Survey of point defects in crystals that contain germanium with respect to change in volume per atom and density of states near the Fermi level

The table below lists the change in volume per atom and density of states near the Fermi level of 14 point defects in crystals that contain germanium, calculated with r2SCAN in the unnamed code.

```json
[
  {"crystal": "Ta2W3Si8Ge2", "crystal structure": "Fmm2", "defect": "16.7% Bi", "change in volume (%)": 1.74, "DOS within 0.4 eV of the Fermi level (states/eV per atom)": 0.239},
  {"crystal": "Mo3Ge", "crystal structure": "Pm-3n", "defect": "Nb-doped, cell of 32 atoms", "change in volume (%)": 0.43, "DOS within 0.4 eV of the Fermi level (states/eV per atom)": 0.477},
  {"crystal": "W4Si7Ge", "crystal structure": "Amm2", "defect": "Ni-doped, cell of 36 atoms", "change in volume (%)": -0.12, "DOS within 0.4 eV of the Fermi level (states/eV per atom)": 0.278},
  {"crystal": "Fe6Ge2B", "crystal structure": "P-62m", "defect": "Sb-doped, cell of 27 atoms", "change in volume (%)": 2.53, "DOS within 0.4 eV of the Fermi level (states/eV per atom)": 0.464},
  {"crystal": "W4Si5Ge3", "crystal structure": "Amm2", "defect": "Sn-doped, cell of 24 atoms", "change in volume (%)": 2.06, "DOS within 0.4 eV of the Fermi level (states/eV per atom)": 0.153},
  {"crystal": "Hf5Ge3", "crystal structure": "P6_3/mcm", "defect": "5% Ti", "change in volume (%)": -0.88, "DOS within 0.4 eV of the Fermi level (states/eV per atom)": 0.467},
  {"crystal": "Fe2CoGe", "crystal structure": "F-43m", "defect": "Al-doped, cell of 32 atoms", "change in volume (%)": 0.20, "DOS within 0.4 eV of the Fermi level (states/eV per atom)": 0.647},
  {"crystal": "NiPt5SiGe3", "crystal structure": "Amm2", "defect": "Sb-doped, cell of 30 atoms", "change in volume (%)": 1.81, "DOS within 0.4 eV of the Fermi level (states/eV per atom)": 0.375},
  {"crystal": "Ge2Sn2C", "crystal structure": "Cm", "defect": "25% In", "change in volume (%)": -1.24, "DOS within 0.4 eV of the Fermi level (states/eV per atom)": 0.116},
  {"crystal": "GeSn", "crystal structure": "Imm2", "defect": "As-doped, cell of 30 atoms", "change in volume (%)": 0.70, "DOS within 0.4 eV of the Fermi level (states/eV per atom)": 0.129},
  {"crystal": "Si4Ge3Sn4C5", "crystal structure": "Pm", "defect": "N-doped, cell of 32 atoms", "change in volume (%)": 0.23, "DOS within 0.4 eV of the Fermi level (states/eV per atom)": 0.115},
  {"crystal": "GaIn3GeTe5", "crystal structure": "Imm2", "defect": "As-doped, cell of 30 atoms", "change in volume (%)": -1.69, "DOS within 0.4 eV of the Fermi level (states/eV per atom)": 0.367},
  {"crystal": "SiGe2Sn", "crystal structure": "Pm", "defect": "16.7% Sb", "change in volume (%)": 4.62, "DOS within 0.4 eV of the Fermi level (states/eV per atom)": 0.249},
  {"crystal": "Ti3VSi2Ge2", "crystal structure": "Pmmm", "defect": "12.5% Al, −1.6% biaxial strain in the (001) plane", "change in volume (%)": 0.35, "DOS within 0.4 eV of the Fermi level (states/eV per atom)": 0.600}
]
```

For the crystals listed, the density of states near the Fermi level gives no reliable indication of the change in volume per atom. Dividing the table into the 7 crystals that contain silicon and the remainder gives mean changes in volume per atom of 1.53 % and 0.01 %, respectively. With a density of states near the Fermi level of 0.464 states/eV per atom, Sb-doped Fe6Ge2B is close to Hf5Ge3 with 5% Ti (0.467 states/eV per atom). Their changes in volume per atom, however, are clearly different: 2.53 % for Sb-doped Fe6Ge2B and −0.88 % for Hf5Ge3 with 5% Ti.